# Density and minimum direct gap of crystals that contain zirconium

The table below covers 13 crystals that contain zirconium and gives the density and minimum direct gap of each. r2SCAN calculations in GPAW supply every value.

| crystal | structure | density (g/cm³) | minimum direct gap (eV) |
|---|---|---|---|
| ZrO2 | P4_2/nmc | 6.1 | 4.766 |
| SrZrO3 | cubic perovskite | 5.3 | 4.232 |
| SrZr2PbO6 | Amm2 | 6.6 | 4.222 |
| Sr2ZrHfO6 | Fm-3m | 6.4 | 4.104 |
| BaSrZr2O6 | Imm2 | 5.8 | 4.096 |
| ZrTiPb2O6 | R3m | 8.0 | 3.162 |
| ZrTiGe2O6 | P4mm | 4.8 | 2.855 |
| ZrTiSn2O6 | Fm-3m | 6.0 | 2.132 |
| Cs2ZrI6 | Fm-3m | 4.5 | 2.125 |
| ZrPtSi | half-Heusler | 9.2 | 2.124 |
| ZrTeO | half-Heusler | 6.1 | 1.175 |
| Zr3HfSe8 | P-43m | 6.3 | 0.838 |
| ZrC | zinc blende | 5.2 | 0.749 |

ZrC shows the smallest minimum direct gap (0.749 eV), while ZrO2 shows the largest (4.766 eV). Across these crystals, the minimum direct gap and the density do not relate in any obvious pattern. For the 9 crystals that contain oxygen, the minimum direct gap averages 3.416 eV, compared with 1.459 eV for the rest. With minimum direct gaps of 2.132 eV and 2.124 eV, ZrTiSn2O6 and ZrPtSi are almost alike in this respect. Their densities, 6.0 g/cm³ and 9.2 g/cm³, are not.